## Calculated work function and mean nearest-neighbour distance for films with (010) faces

This section reports calculated work function and mean nearest-neighbour distance for 12 films with (010) faces. All values come from r2SCAN calculations carried out in the unnamed code.

```json
[
  {"crystal": "CoNiGe2(010)", "crystal structure": "Pmn2_1", "film": "5.3 Å", "work function (eV)": 4.749, "mean nearest-neighbour distance (Å)": 2.34},
  {"crystal": "MgAl5(010)", "crystal structure": "C2/m", "film": "7.3 Å", "work function (eV)": 3.938, "mean nearest-neighbour distance (Å)": 2.78},
  {"crystal": "TaW(010)", "crystal structure": "P2/m", "film": "15.9 Å", "work function (eV)": 4.812, "mean nearest-neighbour distance (Å)": 2.73},
  {"crystal": "TaAsP(010)", "crystal structure": "C2/m", "film": "6.7 Å", "work function (eV)": 4.712, "mean nearest-neighbour distance (Å)": 2.42},
  {"crystal": "AuPtSn8(010)", "crystal structure": "C222", "film": "11.8 Å", "work function (eV)": 4.194, "mean nearest-neighbour distance (Å)": 2.78},
  {"crystal": "WMo(010)", "crystal structure": "Cmmm", "film": "6.7 Å", "work function (eV)": 4.856, "mean nearest-neighbour distance (Å)": 2.68},
  {"crystal": "Ti3Al2Mo5(010)", "crystal structure": "–", "film": "12 Å, Al at the surface", "work function (eV)": 4.507, "mean nearest-neighbour distance (Å)": 2.65},
  {"crystal": "VW3(010)", "crystal structure": "Cmmm", "film": "8.9 Å", "work function (eV)": 4.841, "mean nearest-neighbour distance (Å)": 2.64},
  {"crystal": "ZrTaC2(010)", "crystal structure": "C2/m", "film": "4.8 Å", "work function (eV)": 3.646, "mean nearest-neighbour distance (Å)": 2.18},
  {"crystal": "TiVSi4(010)", "crystal structure": "Amm2", "film": "5.2 Å", "work function (eV)": 4.555, "mean nearest-neighbour distance (Å)": 2.46},
  {"crystal": "TiAl(010)", "crystal structure": "C2/m", "film": "4.4 Å", "work function (eV)": 3.591, "mean nearest-neighbour distance (Å)": 2.65},
  {"crystal": "AuSn4(010)", "crystal structure": "Ccce", "film": "11.7 Å", "work function (eV)": 4.106, "mean nearest-neighbour distance (Å)": 2.85}
]
```

The largest work function in the table belongs to WMo(010) (4.856 eV). The smallest work function belongs to TiAl(010) (3.591 eV). Within this set, knowing the mean nearest-neighbour distance of a crystal says little about its work function. A mean work function of 4.836 eV is found for the 3 crystals that contain tungsten, and one of 4.222 eV for those that do not. A near match in mean nearest-neighbour distance, 2.64 Å for VW3(010) and 2.65 Å for TiAl(010), does not carry over to the work function, which is 4.841 eV and 3.591 eV respectively.